The table below lists the maximum atomic spin moment and maximum gap near the Fermi level of 10 point defects in crystals that contain aluminium, all calculated with HSE06 in the unnamed plane-wave code. The crystal structures had been relaxed with PBE before these calculations.

```
crystal    crystal structure                                      defect  max. spin moment of an atom (μB)  max. gap near the Fermi level (eV)
ScAl3O6                   R3  Al vacancy (site 2 of 3), cell of 39 atoms                              0.53                               5.710
Mg3AlGaO6                R3m                  Cl-doped, cell of 44 atoms                              0.07                               2.428
Al2GaInO6                 Cm  Al vacancy (6-fold site), cell of 29 atoms                              0.69                               2.185
AlFe2BiO6                 R3                  Ti-doped, cell of 40 atoms                              3.96                               1.898
Al2S3                     Cc                  Cl-doped, cell of 30 atoms                              0.23                               1.875
AlGaAsP           I2_12_12_1                  Ge-doped, cell of 32 atoms                              0.17                               1.464
GaAlP2                Pmn2_1                Ga vacancy, cell of 31 atoms                              0.32                               1.185
Al3As2P                 Imm2                As vacancy, cell of 29 atoms                              0.06                               0.938
InAlN2                    Cm                  Si-doped, cell of 36 atoms                              0.20                               0.540
Cr4AlCuS8              F-43m                  Mn-doped, cell of 28 atoms                              3.75                               0.418
```

The maximum gap near the Fermi level ranges from 0.418 eV for Mn-doped Cr4AlCuS8 to 5.710 eV for the Al vacancy in ScAl3O6. In this table, the maximum gap near the Fermi level shows no clear dependence on the maximum atomic spin moment. The mean maximum gap near the Fermi level is 3.055 eV among the 4 entries that contain oxygen and 1.070 eV among those that do not.